Crystals of space group P4/mmm that contain rhodium, transverse speed of sound, elastic constant C33 and elastic constant C44

This table lists the transverse speed of sound, elastic constant C33 and elastic constant C44 of 8 crystals of space group P4/mmm that contain rhodium, which I calculated with PBE in VASP. The mean atomic mass is not a result of the calculations. It follows directly from each formula.

```
crystal   mean atomic mass (u)  transverse speed of sound (km/s)  C33 (GPa)  C44 (GPa)
Al2NiRh                   53.9                              3.35     226.70     112.36
Al2CuRh                   55.1                              3.10     185.09     100.46
RhW                      143.4                              3.13     493.13     189.03
Co2RhRu                   80.5                              3.52     333.40     181.08
Al3Ni2Rh                  50.2                              3.48     222.82     111.19
Y2ZnRh                    86.5                              2.12     106.13      31.21
Al3RhIr2                  94.7                              3.06     329.06     120.38
Al2RhIr                   87.3                              3.00     301.92     117.81
```

In this table the elastic constant C33 follows the elastic constant C44 in strict order: no crystal is out of place. The elastic constant C44 is highest for RhW, at 189.03 GPa, and lowest for Y2ZnRh, at 31.21 GPa.